### Crystals that contain hafnium: maximum atomic spin moment and density of states near the Fermi level

Below are 11 crystals that contain hafnium with their maximum atomic spin moment and density of states near the Fermi level. The values come from PBE calculations in the unnamed code.

| crystal | max. spin moment of an atom (μB) | DOS within 0.2 eV of the Fermi level (states/eV per atom) |
|---|---|---|
| Hf2Ta3MnSb2 (Pm) | 2.00 | 0.715 |
| SrHfFe2O6 (P4/mmm) | 1.88 | 0.528 |
| Hf2Ta3CrSb2 (Pm) | 1.50 | 0.833 |
| Ca2HfRuO6 (C2/m) | 1.09 | 0.324 |
| BaSrHfRuO6 (F-43m) | 1.08 | 0.269 |
| HfFeGe (P-62m) | 1.02 | 0.664 |
| HfRuSn2O6 (C2/m) | 0.99 | 0.349 |
| Hf4Co3Ni (Im-3m) | 0.95 | 0.850 |
| HfTiTaO6 (Imm2) | 0.68 | 0.552 |
| BaHfTi2O6 (R32) | 0.52 | 0.366 |
| HfCoNiSi2 (I-4m2) | 0.52 | 0.586 |

Across this table, the maximum atomic spin moment gives no clear guide to the density of states near the Fermi level. The mean density of states near the Fermi level is 0.398 states/eV per atom over the 6 crystals that contain oxygen and 0.730 states/eV per atom over the remainder.